Bulk modulus and shear modulus for a set of crystals of space group Pm that contain sulfur

I calculated bulk modulus and shear modulus for 17 crystals of space group Pm that contain sulfur with PET-MAD-S 1.6, using UPET. The results are collected in the table below. The mean atomic mass is given by the formula and was not part of the calculations.

| crystal | mean atomic mass (u) | bulk modulus (GPa) | shear modulus (GPa) |
|---|---|---|---|
| MgZnCd2TeS3 | 67.29 | 55 | 17.6 |
| Zn8Cd2TeSeS8 | 60.55 | 66 | 27.0 |
| Mg6AlB3S12 | 26.82 | 58 | 28.5 |
| Cd4TeSeS2 | 90.04 | 50 | 14.6 |
| MgCd3SeS3 | 67.09 | 57 | 16.9 |
| Zr2As3S12N | 44.77 | 21 | 10.5 |
| Cd3Sn2PbS6 | 81.18 | 49 | 23.9 |
| Cd2Hg2TeSeS2 | 112.09 | 48 | 13.5 |
| Cs4Hg2Te3S | 134.77 | 12 | 4.2 |
| ZnCdHg2S4 | 88.40 | 60 | 17.6 |
| Zn3CdSeS3 | 60.46 | 67 | 26.3 |
| MgZn2CdS4 | 49.46 | 66 | 24.7 |
| Sn2Pb2TeSeS2 | 115.31 | 22 | 11.1 |
| Mg4Te2SeS | 57.93 | 43 | 14.8 |
| Cd4Te2SeS | 101.98 | 44 | 12.9 |
| ZnHg3TeSe2S | 123.09 | 48 | 15.3 |
| Zr2SbAs3S12 | 50.76 | 16 | 6.5 |

In most cases I see a higher bulk modulus go along with a higher shear modulus. This does not hold for Cd3Sn2PbS6 and MgCd3SeS3. Although Cd3Sn2PbS6 has the higher shear modulus (23.9 GPa against 16.9 GPa), its bulk modulus of 49 GPa is lower than that of MgCd3SeS3, 57 GPa.